## Minimum direct gap, density and mean nearest-neighbour distance across crystals of space group Pmm2

We calculate the minimum direct gap, density and mean nearest-neighbour distance of 8 crystals of space group Pmm2 with PBEsol, running Quantum ESPRESSO, and collect the results in this table. Unlike the other columns, the mean atomic mass follows from the formula rather than from the calculations.

```
crystal,minimum direct gap (eV),density (g/cm³),mean atomic mass (u),mean nearest-neighbour distance (Å)
YSc2AlN4,0.250,4.76,32.73,2.196
Sc2GaInN4,1.716,6.18,41.31,2.189
Al3InAsP3,1.425,3.41,45.45,2.407
CsLiTa2O6,3.476,5.58,59.77,1.976
MgZnPI,1.976,3.77,61.89,2.471
AlIn3SbP3,0.455,4.67,73.27,2.490
Be2Cd4Te5Se,0.920,5.67,98.72,2.603
Cd4Te3Se,0.443,5.78,113.93,2.729
```

As a rule, though not without exceptions, the mean atomic mass is higher where the mean nearest-neighbour distance is larger. YSc2AlN4 breaks the pattern relative to CsLiTa2O6. Its mean nearest-neighbour distance is larger (2.196 Å against 1.976 Å), while its mean atomic mass is lower (32.73 u against 59.77 u). CsLiTa2O6 shows the smallest mean nearest-neighbour distance (1.976 Å), while Cd4Te3Se shows the largest (2.729 Å).